Films that contain titanium: surface energy and mean nearest-neighbour distance

The table below lists the surface energy and mean nearest-neighbour distance of 12 films that contain titanium, as calculated with PBEsol in the unnamed code.

| crystal | crystal structure | film | surface energy (J/m²) | mean nearest-neighbour distance (Å) |
|---|---|---|---|---|
| HfTi3(100) | Imm2 | 6.0 Å | 2.0 | 2.76 |
| TiB2(11-20) | P6/mmm | 7.5 Å | 4.4 | 1.92 |
| TiGeO4(010) | Cmmm | 6.4 Å | 0.7 | 1.84 |
| Ti6NO2(11-20) | P-31m | 7.7 Å | 2.8 | 2.02 |
| TiPdSi(110) | half-Heusler | 4.1 Å | 2.1 | 2.42 |
| Ti2CN(010) | C2/m | 7.5 Å | 3.5 | 2.04 |
| ZrTiSi2(010) | Pmc2_1 | 10.3 Å | 2.5 | 2.50 |
| TiNiO3(0001) | R-3 | 4.5 Å | 1.9 | 1.81 |
| Sr2TiO4(100) | I4/mmm | 9.7 Å | 1.1 | 2.08 |
| HfTiSi4(001) | C2/m | 19.2 Å | 1.7 | 2.50 |
| HfTiN(100) | Cmmm | 6.9 Å | 2.3 | 2.10 |
| TiWO4(100) | Pmma | 7.9 Å | 1.1 | 1.86 |

Within this set of crystals, the mean nearest-neighbour distance does not appear to depend on the surface energy in any systematic way. The mean nearest-neighbour distance is largest for HfTi3(100), at 2.76 Å, and smallest for TiNiO3(0001), at 1.81 Å.